The following 10 crystals of space group R-3m are shown with density of states near the Fermi level and net spin moment per atom. The calculations used PBE and were run in FLEUR. The mean atomic mass is fixed by the formula. It is not an output of the calculations.

| crystal | mean atomic mass (u) | DOS within 0.2 eV of the Fermi level (states/eV per atom) | net moment per atom (μB) |
|---|---|---|---|
| FeNi4Ru3 | 74.2 | 1.5 | 0.5 |
| Ni2Cu3Rh3 | 77.1 | 1.4 | 0.3 |
| Fe5Pd3Pt2 | 98.9 | 1.2 | 1.7 |
| NiCu | 61.1 | 1.1 | 0.2 |
| Mn3Co2O5 | 36.3 | 0.9 | 1.9 |
| Fe3Co2 | 57.1 | 0.8 | 2.2 |
| CrMoN2 | 44.0 | 0.6 | 0.7 |
| CrMoC2 | 43.0 | 0.5 | 0.4 |
| NiAg2O2 | 61.3 | 0.5 | 0.1 |
| Mn3Cu2O5 | 37.2 | 0.4 | 1.3 |

The density of states near the Fermi level is highest for FeNi4Ru3 (1.5 states/eV per atom) and lowest for Mn3Cu2O5 (0.4 states/eV per atom). Where the mean atomic mass is higher, the density of states near the Fermi level is mostly higher as well. NiAg2O2 and Mn3Co2O5 go against this. The mean atomic mass of NiAg2O2 is higher, 61.3 u against 36.3 u. Yet its density of states near the Fermi level is lower, 0.5 states/eV per atom against 0.9 states/eV per atom. For mean atomic mass, NiCu and NiAg2O2 are close, at 61.1 u and 61.3 u. For density of states near the Fermi level they are far apart, at 1.1 states/eV per atom and 0.5 states/eV per atom. The 3 crystals that contain oxygen have a mean density of states near the Fermi level of 0.6 states/eV per atom. The rest average 1.0 states/eV per atom.